Using GPAW 26.7.0, we computed the band gaps of 10 crystals that contain selenium at the r2SCAN level. The results are listed in the table. The mean atomic mass is included for reference and is fixed by the formula, independent of the calculations.

| crystal | band gap (eV) | mean atomic mass (u) |
|---|---|---|
| ZrHfSe4 (R-3m) | 0.00 | 97.60 |
| ZrSnSe4 (Cmmm) | 0.00 | 87.64 |
| YSe (wurtzite) | 0.00 | 83.94 |
| Sn8Pb2Te8SeS (Cmmm) | 0.00 | 124.80 |
| TlSe (P6_3/mmc) | 0.00 | 141.68 |
| Zn3Pb3Te5Se (P3m1) | 0.16 | 127.89 |
| Pb4Se3S (R-3m) | 0.62 | 137.22 |
| WSe3 (P-42_1m) | 0.64 | 105.19 |
| Mg2Pb2Te3Se (Fmm2) | 1.01 | 115.60 |
| Cd2SeS (Pmc2_1) | 1.28 | 83.96 |

The band gap does not follow the mean atomic mass in any clear way across the table. A comparison of YSe and Cd2SeS reveals a clear difference in band gap (0.00 eV and 1.28 eV) despite nearly equal values of the mean atomic mass (83.94 u and 83.96 u). Whether all of these crystals can actually be made is not something these calculations can show, and some are known only on paper.